## A table of crystals of three elements with densities of states near the Fermi level

The densities of states near the Fermi level below are computed values. We got them with PBEsol in GPAW, for 10 crystals of three elements. One thing to know: the crystal structures came from an earlier relaxation with PBE. The mean atomic mass is just the formula, worked out. No calculation needed.

| crystal | structure | DOS within 0.2 eV of the Fermi level (states/eV per atom) | mean atomic mass (u) |
|---|---|---|---|
| AuSbTe2 | R3m | 0.61 | 143.48 |
| InCuPt2 | P4/mmm | 0.27 | 142.13 |
| GeSnTe4 | Cmmm | 0.91 | 116.96 |
| TaNbCo6 | P-6m2 | 0.98 | 78.43 |
| TaNbCo6 | P4/mmm | 1.03 | 78.43 |
| Al3CuPt | P3m1 | 0.20 | 67.91 |
| Zr3HfC4 | C2/m | 0.15 | 62.53 |
| Al5Co2Ru3 | P2/m | 0.66 | 55.60 |
| Al3GaCu2 | Pmmm | 0.33 | 46.29 |
| ZrNbO4 | P-4m2 | 0.64 | 41.35 |

Which crystal has the highest density of states near the Fermi level? That's TaNbCo6 (P4/mmm), at 1.03 states/eV per atom. The lowest belongs to Zr3HfC4, at 0.15 states/eV per atom. In this set of crystals, the mean atomic mass and the density of states near the Fermi level don't show a clear connection.